We calculated the electron affinity, minimum direct gap and ionisation energy of 9 films that contain silicon using LDA as implemented in GPAW 26.7.0, and the results are collected in the following table. The geometries were taken from earlier relaxations performed with PBEsol.

```
crystal,crystal structure,film,electron affinity (eV),minimum direct gap (eV),ionisation energy (eV)
SiO2(100),rutile,8.4 Å,4.2,4.6,8.8
SnSiO4(100),P-42_1m,4.5 Å,5.6,2.5,8.1
ZnSiO3(001),C2/m,11.0 Å,5.1,2.9,8.0
Sc2Si2O7(110),C2/m,10.1 Å,3.4,4.2,7.5
SiGeN2O(010),Cc,8.5 Å,4.3,2.5,6.7
Si2GeN4(010),P2_1/m,6.0 Å,4.7,1.6,6.3
Si3N4(0001),P6_3/m,4.4 Å,4.8,1.4,6.1
SiGe(110),zinc blende,"17.7 Å, H-capped",3.8,0.7,4.5
TiSiC2(11-20),P3m1,4.9 Å,4.1,0.5,4.5
```

In general, a higher ionisation energy goes along with a larger minimum direct gap in this set. For SnSiO4(100) and Sc2Si2O7(110) the tendency does not hold. With 8.1 eV, the ionisation energy of SnSiO4(100) is higher than the 7.5 eV of Sc2Si2O7(110), yet its minimum direct gap, 2.5 eV, is smaller than 4.2 eV. For the 5 crystals that contain oxygen, the mean minimum direct gap amounts to 3.3 eV, whereas the other crystals have a mean of 1.1 eV. Among the crystals in the table, SiO2(100) has the largest minimum direct gap (4.6 eV), whereas TiSiC2(11-20) has the smallest (0.5 eV).